Minimum direct gap, electron affinity, ionisation energy and surface energy across films with (10-10) faces

Quantum ESPRESSO calculations with PBE give the minimum direct gap, electron affinity, ionisation energy and surface energy of the 10 films with (10-10) faces listed here.

```
crystal         crystal structure    film  minimum direct gap (eV)  electron affinity (eV)  ionisation energy (eV)  surface energy (J/m²)
K2TiF6(10-10)               P-3m1   5.0 Å                    4.757                    2.45                    7.18                    0.2
Ba3BiN(10-10)            P6_3/mmc  20.2 Å                    0.519                    2.57                    3.09                    0.4
K2PtF6(10-10)               P-3m1   5.1 Å                    2.420                    3.14                    5.56                    0.2
AlN(10-10)               P6_3/mmc   5.7 Å                    1.797                    3.24                    5.04                    1.8
CdTe(10-10)              wurtzite   8.1 Å                    1.359                    3.97                    5.33                    0.2
AlGa5N6(10-10)               P31m   9.6 Å                    1.911                    3.98                    5.89                    1.6
ZnS(10-10)                 P6_3mc  13.3 Å                    1.832                    3.99                    5.82                    0.5
CuCl(10-10)              wurtzite  13.3 Å                    1.131                    4.21                    5.34                   -0.1
CdS(10-10)                 P6_3mc  10.9 Å                    1.166                    4.60                    5.76                    0.4
ZnO(10-10)               wurtzite  11.4 Å                    0.931                    4.90                    5.84                    0.8
```

Here the surface energy does not follow the electron affinity in any evident way. The electron affinity barely separates AlGa5N6(10-10) (3.98 eV) from ZnS(10-10) (3.99 eV), whereas the surface energy does: 1.6 J/m² against 0.5 J/m².